The table lists density, mean nearest-neighbour distance and band gap for 7 crystals that contain fluorine, calculated with r2SCAN+rVV10 in VASP 6.6.1.

| crystal | structure | density (g/cm³) | mean nearest-neighbour distance (Å) | band gap (eV) |
|---|---|---|---|---|
| NaF | rock salt | 2.96 | 2.2753 | 7.4 |
| PbF2 | fluorite | 7.96 | 2.5519 | 4.9 |
| CdF2 | fluorite | 6.41 | 2.3307 | 3.7 |
| BaScO2F | P4/mmm | 5.39 | 2.2496 | 3.6 |
| TlAgGeF6 | F-43m | 5.53 | 2.0122 | 3.5 |
| NaTl2RhF6 | Fm-3m | 7.24 | 2.2080 | 2.4 |
| CrF6 | R-3 | 3.37 | 1.7387 | 1.9 |

The band gap is largest for NaF, at 7.4 eV, and smallest for CrF6, at 1.9 eV. By and large, the crystals with the larger band gap are also those with the larger mean nearest-neighbour distance. NaF and PbF2 break the pattern. The band gap of NaF is larger (7.4 eV against 4.9 eV), but its mean nearest-neighbour distance is smaller (2.2753 Å against 2.5519 Å).